The Poisson's ratio, elastic constant C44, transverse speed of sound and mean nearest-neighbour distance of 6 crystals that contain gold were calculated with CHGNet 0.3.0 by means of the chgnet package. The values are reported in the table below.

| crystal | structure | Poisson's ratio | C44 (GPa) | transverse speed of sound (km/s) | mean nearest-neighbour distance (Å) |
|---|---|---|---|---|---|
| Ga2Au | antifluorite | 0.4735 | 4.6 | 0.6 | 2.69 |
| Al2Au | antifluorite | 0.4775 | 4.3 | 0.8 | 2.62 |
| Au3Pd | Cu3Au type | 0.4543 | 21.7 | 0.9 | 2.91 |
| Be5Au | F-43m | 0.3716 | 33.8 | 2.2 | 2.28 |
| CuAu | P4/mmm | 0.4428 | 22.9 | 1.1 | 2.71 |
| TaAu | P4/mmm | 0.4411 | 42.7 | 1.1 | 2.92 |

The highest transverse speed of sound in the table is found for Be5Au (2.2 km/s), and the lowest transverse speed of sound for Ga2Au (0.6 km/s). The transverse speed of sound tends to be lower where the Poisson's ratio is higher. The tendency does not hold for Al2Au and Ga2Au. Here Al2Au has the higher Poisson's ratio (0.4775, against 0.4735 for Ga2Au), but its transverse speed of sound, 0.8 km/s, is higher than the 0.6 km/s found for Ga2Au.